**Lattice parameter a, effective hole mass and minimum direct gap for a set of crystals of space group Pca2_1**

Listed here are lattice parameter a, effective hole mass and minimum direct gap for 10 crystals of space group Pca2_1. They were obtained from calculations with VASP 6.6.1 at the r2SCAN level.

<table>
<tr><th>crystal</th><th>a (Å)</th><th>hole mass (mₑ)</th><th>minimum direct gap (eV)</th></tr>
<tr><td>AlBN2</td><td>4.810</td><td>0.64</td><td>5.3</td></tr>
<tr><td>HfO2</td><td>5.222</td><td>1.90</td><td>5.2</td></tr>
<tr><td>ZrO2</td><td>5.288</td><td>1.93</td><td>4.5</td></tr>
<tr><td>GaAlN2</td><td>5.447</td><td>0.65</td><td>3.6</td></tr>
<tr><td>ScAlN2</td><td>5.707</td><td>0.75</td><td>2.3</td></tr>
<tr><td>HfS2</td><td>6.356</td><td>0.39</td><td>1.8</td></tr>
<tr><td>ZrS2</td><td>6.430</td><td>0.43</td><td>1.5</td></tr>
<tr><td>HfSe2</td><td>6.662</td><td>0.29</td><td>1.5</td></tr>
<tr><td>ZrSe2</td><td>6.732</td><td>0.32</td><td>1.1</td></tr>
<tr><td>CdHgS2</td><td>7.249</td><td>0.24</td><td>0.7</td></tr>
</table>

A larger lattice parameter a mostly goes with a smaller minimum direct gap in this set. Splitting the table by whether the crystals contain sulfur gives mean lattice parameters a of 6.678 Å for those 3 crystals and 5.695 Å for the others. Going down the group with the other elements unchanged (ZrO2 5.288 Å, ZrS2 6.430 Å, ZrSe2 6.732 Å), the lattice parameter a increases at each step.